## Minimum direct gap and mean nearest-neighbour distance of films with (110) faces

The following table collects minimum direct gap and mean nearest-neighbour distance for 8 films with (110) faces. These are calculated values, obtained with PBE using VASP 6.6.1.

| crystal | crystal structure | film | minimum direct gap (eV) | mean nearest-neighbour distance (Å) |
|---|---|---|---|---|
| ZrSeS(110) | Imma | 8.0 Å | 0.48 | 2.54 |
| NaAgSe(110) | – | 10 Å, Ag at the surface | 0.57 | 2.78 |
| Sb4Te3Se3(110) | C2/m | 7.0 Å | 0.87 | 2.71 |
| Cd2TeS(110) | – | 9 Å, S at the surface | 0.95 | 2.62 |
| SnS(110) | Pnma | 3.8 Å | 1.15 | 2.59 |
| PbSe(110) | rock salt | 8.7 Å | 1.22 | 2.88 |
| MgO(110) | – | 14 Å, Mg at the surface | 2.09 | 2.07 |
| MgZnTe2(110) | Pmc2_1 | 3.9 Å | 2.44 | 2.64 |

Knowing the minimum direct gap of a crystal here tells us little about its mean nearest-neighbour distance.